# Crystals of four elements, calculated mean nearest-neighbour distance, density and formation energy

The table below lists the mean nearest-neighbour distance, density and formation energy of 7 crystals of four elements, calculated with MACE-MPA-0 in MACE 0.3.16. The mean atomic mass needed no calculation beyond the formula.

| crystal | mean atomic mass (u) | mean nearest-neighbour distance (Å) | density (g/cm³) | formation energy (eV/atom) |
|---|---|---|---|---|
| TiCuPtMo9 (P4mm) | 97.5 | 2.7276 | 10.4 | 0.112 |
| Pd2Ru3Si3Ge2 (Cmmm) | 74.6 | 2.5749 | 9.1 | −0.314 |
| ZrTaNbN3 (Cm) | 67.9 | 2.2105 | 10.0 | −1.290 |
| SrCaRu2O6 (P4/nbm) | 42.6 | 2.0915 | 5.8 | −1.913 |
| Sc4In2BN7 (Imm2) | 37.0 | 2.0866 | 5.3 | −0.779 |
| Ti4Al2CO (P-3m1) | 34.2 | 2.2772 | 4.2 | −1.111 |
| Sc4AlBN6 (P3m1) | 25.1 | 1.9132 | 3.3 | −1.301 |

Of the crystals in the table, TiCuPtMo9 had the largest mean nearest-neighbour distance (2.7276 Å) and Sc4AlBN6 the smallest mean nearest-neighbour distance (1.9132 Å). As a tendency, a higher mean atomic mass went with a larger mean nearest-neighbour distance in this table. SrCaRu2O6 and Ti4Al2CO went against the tendency. The mean atomic mass was higher for SrCaRu2O6 (42.6 u) than for Ti4Al2CO (34.2 u), while the mean nearest-neighbour distance of SrCaRu2O6 (2.0915 Å) was smaller than that of Ti4Al2CO (2.2772 Å).